**Mean nearest-neighbour distance and formation energy of crystals of space group Cm that contain silicon**

For 14 crystals of space group Cm that contain silicon, the mean nearest-neighbour distance and formation energy were calculated with r2SCAN, using the unnamed plane-wave code. The results are given in the following table.

```
crystal      mean nearest-neighbour distance (Å)  formation energy (eV/atom)
SiSnC8                                      1.65                       0.767
SiGe6C5                                     1.91                       0.712
SiSn6C5                                     2.01                       0.916
SiPb6C5                                     2.07                       1.085
Si9GeSnC                                    2.24                       0.227
Co7PtSiGe7                                  2.32                      -0.152
NiPd2Ir5Si8                                 2.37                      -0.698
Si5Ge2Sn                                    2.40                       0.071
Si7GeSn2                                    2.40                       0.089
Hf6Co3NiSi6                                 2.43                      -0.838
Si3Sn                                       2.46                       0.497
Ti3WSi8                                     2.48                      -0.381
Ti4Al3Si5                                   2.56                      -0.499
TaW3Si4Ge4                                  2.63                      -0.120
```

The largest mean nearest-neighbour distance in the table was found for TaW3Si4Ge4 (2.63 Å), the smallest for SiSnC8 (1.65 Å). Crystals with a larger mean nearest-neighbour distance generally had a lower formation energy. An exception to this tendency was Si3Sn: its mean nearest-neighbour distance was larger than that of Co7PtSiGe7 (2.46 Å against 2.32 Å), yet its formation energy was higher (0.497 eV/atom against -0.152 eV/atom).

The calculations gave no indication of whether every crystal considered could be synthesized. Some were known only as hypothetical structures.